The table lists the elastic constant C33, bulk modulus, minimum optical phonon frequency and mean nearest-neighbour distance of 10 crystals of four elements, calculated with MACE-MPA-0 in MACE.

```
crystal              C33 (GPa)  bulk modulus (GPa)  min. optical phonon at Γ (cm⁻¹)  mean nearest-neighbour distance (Å)
Lu4MgZnPd2 (R-3m)          113                77.1                             46.2                               2.9891
CaLu2ZrCu4 (R-3m)           91                67.3                             64.0                               2.8207
Co3Ni3PtW (P-4m2)          318               217.6                             99.0                               2.5402
Pd3RuSi3Ge (R3)            190               103.2                             36.2                               2.5073
Al2GaB3Sb6 (P3m1)          145                66.5                             32.3                               2.4101
BeAg2SnSe4 (I-4)            59                47.8                             35.9                               2.3974
YSc2InN4 (P4mm)            249               168.7                            109.6                               2.2489
Ga2Fe3Mo3C2 (P-4m2)        384               229.6                             74.8                               2.1086
Mg2ZnCdO4 (P4mm)           104               120.3                             81.1                               2.0915
AlGaIn2O4 (P-6m2)          361               131.3                             27.7                               2.0805
```

The bulk modulus and the elastic constant C33 tend to rise together: where the bulk modulus is higher, the elastic constant C33 is usually higher. Mg2ZnCdO4 and Al2GaB3Sb6 break the pattern. Mg2ZnCdO4 has the higher bulk modulus, 120.3 GPa to 66.5 GPa, but its elastic constant C33 is lower, 104 GPa to 145 GPa.

Averaged over the 3 crystals that contain gallium, the elastic constant C33 is 297 GPa. For the rest it is 161 GPa. Of all entries, Ga2Fe3Mo3C2 reaches the highest elastic constant C33 with 384 GPa, while BeAg2SnSe4 stays at 59 GPa, the lowest value listed.